Calculated density and minimum optical phonon frequency of crystals of space group Amm2 that contain oxygen

This table covers 13 crystals of space group Amm2 that contain oxygen. For each of them it gives the density and minimum optical phonon frequency. The values come from CHGNet 0.3.0 calculations run in the chgnet package.

| crystal | density (g/cm³) | min. optical phonon at Γ (cm⁻¹) |
|---|---|---|
| TaVP2O10 | 3.9 | -441 |
| TiWO5 | 5.5 | -418 |
| ZrGeO3 | 4.8 | -270 |
| CaZrSeO2 | 4.3 | -199 |
| SrZrO3 | 5.1 | -91 |
| WMoO6 | 5.4 | -69 |
| WMoO5 | 6.0 | -65 |
| TaVSb2O10 | 4.5 | -53 |
| PbZrO3 | 7.5 | -36 |
| LiTiWO5 | 5.5 | 47 |
| LaLu2FeO6 | 8.0 | 65 |
| RuWO5 | 6.4 | 69 |
| NaHf2FeO6 | 6.3 | 81 |

Where the minimum optical phonon frequency is higher, the density is mostly higher too. TaVSb2O10 and TiWO5 go against this tendency. TaVSb2O10 has the higher minimum optical phonon frequency, -53 cm⁻¹ against -418 cm⁻¹. Yet its density is lower, 4.5 g/cm³ against 5.5 g/cm³. Sorted by minimum optical phonon frequency, the table starts with TaVP2O10 at -441 cm⁻¹. It ends with NaHf2FeO6 at 81 cm⁻¹. The phonon table lists imaginary frequencies as negative numbers. Each such entry shows that the structure is not stable in this form.